This brief covers 11 crystals of three elements. Their formation energy and density, as listed in the table, were calculated with PET-OMAD-S in UPET.

| crystal | structure | formation energy (eV/atom) | density (g/cm³) |
|---|---|---|---|
| La4Se3S | Pm-3m | -1.912 | 6.4 |
| Ta5VN6 | Cm | -1.276 | 13.2 |
| Al2AsN | Cm | -0.766 | 3.8 |
| Cd6SeS5 | P31m | -0.621 | 5.0 |
| Nb4V2C3 | C2/m | -0.495 | 7.3 |
| Pt3GeS4 | Pmmm | -0.307 | 8.5 |
| AgBS2 | I-42d | -0.296 | 4.8 |
| AlIn6P7 | I-4m2 | -0.248 | 4.5 |
| Ag3RhSn4 | P2/m | -0.111 | 8.7 |
| Cd3AsP | Pmm2 | 0.037 | 6.1 |
| CaLa2Hf | P-3m1 | 0.205 | 6.5 |

Among the crystals listed, Ta5VN6 has the highest density (13.2 g/cm³) and Al2AsN the lowest (3.8 g/cm³). The formation energy and the density of these crystals do not appear to be related in any systematic way.